We calculated elastic constant C13, bulk modulus and mean nearest-neighbour distance for 13 crystals of space group P4/mmm that contain copper with PET-OMat-S. UPET was used for all runs. The results are listed below.

| crystal | C13 (GPa) | bulk modulus (GPa) | mean nearest-neighbour distance (Å) |
|---|---|---|---|
| Co2Cu2N | 123.8 | 170.9 | 2.04 |
| HfVCu2O4 | 132.5 | 187.7 | 2.18 |
| FeCu | 119.7 | 149.6 | 2.48 |
| Al4Ni3Cu | 127.3 | 147.8 | 2.51 |
| FeCo2Cu | 153.3 | 173.8 | 2.51 |
| CoCu2Ag | 113.4 | 132.2 | 2.55 |
| Ni4CuAgSn2 | 138.9 | 141.1 | 2.61 |
| InNiCu2 | 106.3 | 129.9 | 2.65 |
| Ti3Cu2Mo | 107.2 | 132.3 | 2.67 |
| Lu2Ga8Cu | 52.7 | 71.3 | 2.76 |
| CuPtTe2 | 47.3 | 90.5 | 2.76 |
| Y2Ga8Cu | 43.8 | 65.4 | 2.79 |
| La2CuAg | 38.1 | 50.2 | 3.21 |

HfVCu2O4 has the highest bulk modulus in the table, at 187.7 GPa. La2CuAg has the lowest, at 50.2 GPa. Where the bulk modulus is higher, the mean nearest-neighbour distance is mostly smaller. FeCo2Cu and FeCu go against this tendency. FeCo2Cu has the higher bulk modulus of the two (173.8 GPa against 149.6 GPa). Yet its mean nearest-neighbour distance is larger: 2.51 Å against 2.48 Å.